The basal-plane product of resistivity and mean free path, electron–phonon coupling constant and mean nearest-neighbour distance in this table come from PBEsol calculations in the unnamed plane-wave code and cover 9 crystals of space group P-6m2 that contain molybdenum.

| crystal | basal-plane product of resistivity and mean free path (×10⁻¹⁶ Ω m²) | electron–phonon coupling λ | mean nearest-neighbour distance (Å) |
|---|---|---|---|
| Ir3Mo | 6.028 | 0.431 | 2.694 |
| Rh3Mo | 5.200 | 0.489 | 2.669 |
| Ru3Mo | 5.171 | 0.732 | 2.654 |
| Mo2SbP | 12.855 | 0.429 | 2.514 |
| Mo2BAs | 16.122 | 0.344 | 2.339 |
| Mo2P3 | 21.570 | 0.208 | 2.314 |
| Mo2AlC | 8.480 | 0.486 | 2.307 |
| W2MoC3 | 19.394 | 0.161 | 2.186 |
| TiMo2CN2 | 13.936 | 0.249 | 2.146 |

Of all entries, Ru3Mo has the largest electron–phonon coupling constant, at 0.732, and W2MoC3 has the smallest, at 0.161. As a rule, the larger the electron–phonon coupling constant, the smaller the basal-plane product of resistivity and mean free path, although the trend is not strict. One exception is Mo2BAs: its electron–phonon coupling constant is larger than that of TiMo2CN2 (0.344 against 0.249), yet its basal-plane product of resistivity and mean free path is larger (16.122 ×10⁻¹⁶ Ω m² against 13.936 ×10⁻¹⁶ Ω m²).